The values of effective hole mass, mean nearest-neighbour distance and density shown here for 17 crystals of four elements were obtained from calculations with PBE+D3(BJ), run in SIESTA. The mean atomic mass is not a result of the calculations, but follows directly from the chemical formula.

| crystal | structure | hole mass (mₑ) | mean nearest-neighbour distance (Å) | mean atomic mass (u) | density (g/cm³) |
|---|---|---|---|---|---|
| ZnCdHgTe3 | P3m1 | 0.1 | 2.76 | 126.9 | 6.3 |
| Al2Ga2Sb3As | Fmm2 | 0.1 | 2.56 | 79.2 | 4.8 |
| Al2Ga2SbAs3 | Cm | 0.1 | 2.49 | 67.5 | 4.5 |
| Al3GaSb2As2 | Pmm2 | 0.2 | 2.54 | 68.0 | 4.3 |
| Cd6Te4SeS | C222 | 0.2 | 2.70 | 108.0 | 5.6 |
| ZnIn2TeSe3 | Cm | 0.2 | 2.58 | 94.2 | 5.4 |
| AlGa7SbP7 | Cm | 0.2 | 2.39 | 53.4 | 4.1 |
| Al6Sb3As2P | P31m | 0.2 | 2.49 | 59.0 | 3.8 |
| Al6Ga2SbP7 | Cm | 0.3 | 2.38 | 40.0 | 3.1 |
| Al4TeSe2S | P3m1 | 0.3 | 2.49 | 53.2 | 3.5 |
| Mg2Zn2Te3Se | Pm | 0.3 | 2.60 | 80.1 | 4.6 |
| Al2GaIn3N6 | Cm | 0.4 | 1.99 | 46.0 | 5.8 |
| MgZn2CdO4 | Pm | 0.6 | 2.01 | 41.4 | 5.2 |
| Mg6Te3Se2S | Cm | 0.6 | 2.60 | 59.9 | 3.4 |
| SrLi2SnS4 | I-42m | 0.8 | 2.52 | 43.6 | 3.3 |
| Zn3GaBN4 | Cc | 1.0 | 1.77 | 37.0 | 5.0 |
| CsRbAs2O4 | Pmc2_1 | 3.0 | 2.09 | 54.0 | 4.3 |

- In mean nearest-neighbour distance, the table spans from Zn3GaBN4, at 1.77 Å, up to ZnCdHgTe3, at 2.76 Å.
- In most pairs of crystals, the one with the larger mean nearest-neighbour distance also has the higher mean atomic mass.
- The comparison of SrLi2SnS4 with CsRbAs2O4 runs against the tendency: the mean nearest-neighbour distance of SrLi2SnS4 is larger (2.52 Å against 2.09 Å), whereas its mean atomic mass is lower (43.6 u against 54.0 u).
- The comparison of Al6Ga2SbP7 with Al2GaIn3N6 also runs against the tendency. The mean nearest-neighbour distance of Al6Ga2SbP7 is larger (2.38 Å versus 1.99 Å), but its mean atomic mass is lower (40.0 u versus 46.0 u).